Crystals of two elements: longitudinal speed of sound, formation energy, mean nearest-neighbour distance and density

Here you will find 16 crystals of two elements with their longitudinal speed of sound, formation energy, mean nearest-neighbour distance and density, each value calculated using PBE as implemented in VASP 6.6.1.

```
crystal    structure  longitudinal speed of sound (km/s)  formation energy (eV/atom)  mean nearest-neighbour distance (Å)  density (g/cm³)
Sn3N4         P6_3/m                                 5.2                      0.3222                                 2.05              5.7
Co3Ag     Cu3Au type                                 5.4                      0.3519                                 2.61              9.4
GaN      zinc blende                                 7.2                     −0.4619                                 1.97              5.9
NiRh3     Cu3Au type                                 5.9                      0.0438                                 2.67             11.3
Li3Sb       P6_3/mmc                                 4.5                     −0.6410                                 2.70              3.0
ZnCd         WC type                                 2.8                      0.0955                                 2.91              7.7
SiC7           P-43m                                15.2                      0.4149                                 1.63              3.4
NaPt2    cubic Laves                                 4.1                     −0.3638                                 2.83             12.6
Ni3Sb     Cu3Au type                                 5.1                     −0.1386                                 2.64              9.5
Y2O3            R-3c                                 6.6                     −3.5627                                 2.24              5.1
Sr5Ca3        I4/mmm                                 3.1                      0.0175                                 4.13              2.3
AlMo            Cmmm                                 6.5                     −0.1271                                 2.70              6.7
YO         rock salt                                 6.3                     −2.8113                                 2.41              6.2
InSe            Pnnm                                 2.5                     −0.4765                                 2.67              5.6
TiB2          P6/mmm                                11.5                     −1.0617                                 1.96              4.5
AlNi       CsCl type                                 6.6                     −0.6639                                 2.51              5.9
```

Crystals with a higher longitudinal speed of sound tend to have a smaller mean nearest-neighbour distance, though the trend has exceptions. Compare AlMo with Sn3N4. The longitudinal speed of sound is 6.5 km/s for AlMo and 5.2 km/s for Sn3N4, so AlMo has the higher longitudinal speed of sound. Even so, its mean nearest-neighbour distance is larger: 2.70 Å against 2.05 Å. At 15.2 km/s, SiC7 tops the table in longitudinal speed of sound, while InSe sits at the bottom with 2.5 km/s.

PBE usually gives volumes slightly larger than measured, and so densities slightly too low.